**Calculated transverse speed of sound and elastic constant C33 of crystals that contain aluminium**

Here we compare 9 crystals that contain aluminium. For each, the table gives the transverse speed of sound and elastic constant C33. These were calculated with PET-OMat-S, using UPET 0.3.1.

| crystal | structure | transverse speed of sound (km/s) | C33 (GPa) |
|---|---|---|---|
| Y2ScAlN4 | R-3m | 4.356 | 366.42 |
| LaLuAl2O6 | P-3m1 | 3.323 | 259.70 |
| Al3GaB2N6 | P3m1 | 5.159 | 534.56 |
| Nb3Mn3Al2 | R3m | 2.861 | 228.74 |
| Ta3NbAl8 | P3m1 | 3.213 | 233.16 |
| Al7As3P4 | R3m | 3.861 | 150.29 |
| V2AlC | R3m | 5.053 | 300.83 |
| Ca2NbAlS6 | R3 | 2.839 | 59.93 |
| TiAlWMo | P4mm | 2.910 | 212.47 |

Al3GaB2N6 has the highest elastic constant C33 here, 534.56 GPa. Ca2NbAlS6 has the lowest, 59.93 GPa. A higher elastic constant C33 usually means a higher transverse speed of sound in this table. The link is a tendency, not an exact one. Compare Nb3Mn3Al2 with Al7As3P4. The elastic constant C33 of Nb3Mn3Al2 is higher, 228.74 GPa against 150.29 GPa. But the transverse speed of sound of Nb3Mn3Al2 is lower, 2.861 km/s against 3.861 km/s. The mean elastic constant C33 is 173.94 GPa for the 3 crystals that contain niobium. It is 304.04 GPa for the others.